## Computed mean nearest-neighbour distance and bulk modulus for a set of crystals of two elements

For 9 crystals of two elements, we report the mean nearest-neighbour distance and bulk modulus as obtained from calculations with PBE, run in GPAW.

| crystal | structure | mean nearest-neighbour distance (Å) | bulk modulus (GPa) |
|---|---|---|---|
| RbCl | CsCl type | 3.459 | 17 |
| Li3In | Fm-3m | 2.878 | 26 |
| CaY | CsCl type | 3.597 | 28 |
| HgTe | zinc blende | 2.878 | 34 |
| MgZn2 | cubic Laves | 2.754 | 65 |
| FeSe2 | Pnnm | 2.372 | 120 |
| TiC | zinc blende | 2.048 | 165 |
| SnO2 | fluorite | 2.221 | 191 |
| SiC | P-6m2 | 1.770 | 192 |

The mean nearest-neighbour distance ranges from 1.770 Å for SiC up to 3.597 Å for CaY. Across the table, crystals with a larger mean nearest-neighbour distance tend to have a lower bulk modulus, although the trend is not strict. An example that runs the other way is CaY, whose mean nearest-neighbour distance of 3.597 Å is larger than the 3.459 Å of RbCl, while its bulk modulus, 28 GPa, is higher than the 17 GPa found for RbCl.